**Computed mean nearest-neighbour distance and formation energy for crystals that contain hafnium**

Each of the 10 crystals that contain hafnium below appears with its mean nearest-neighbour distance and formation energy. The values come from calculations with PBE in VASP.

| crystal | mean nearest-neighbour distance (Å) | formation energy (eV/atom) |
|---|---|---|
| HfNbGe2O8 (C222) | 1.9833 | -2.2373 |
| Hf6SiSnO16 (C2/m) | 2.0099 | -3.1159 |
| BaHfMoO6 (F-43m) | 2.0569 | -2.7254 |
| HfIn2CdO6 (P-6m2) | 2.0914 | -1.7946 |
| HfTi3CN (Amm2) | 2.1284 | -0.9820 |
| HfNbWC3 (P3m1) | 2.2304 | -0.5144 |
| Hf3CoRu2As3 (Amm2) | 2.5412 | -0.7560 |
| HfTiTaAl9 (Fmm2) | 2.7197 | -0.3709 |
| Hf3Mn (P4/mmm) | 2.8338 | -0.0381 |
| Zr3Hf (Cu3Au type) | 3.1922 | 0.0448 |

At the top of the range in mean nearest-neighbour distance stands Zr3Hf with 3.1922 Å. At the bottom stands HfNbGe2O8 with 1.9833 Å. On the whole, the formation energy grows with the mean nearest-neighbour distance: where the mean nearest-neighbour distance is larger, the formation energy is mostly higher too. One exception involves Hf6SiSnO16 and HfNbGe2O8. Although Hf6SiSnO16 has the larger mean nearest-neighbour distance, with 2.0099 Å against 1.9833 Å, its formation energy of -3.1159 eV/atom is lower than that of HfNbGe2O8, -2.2373 eV/atom.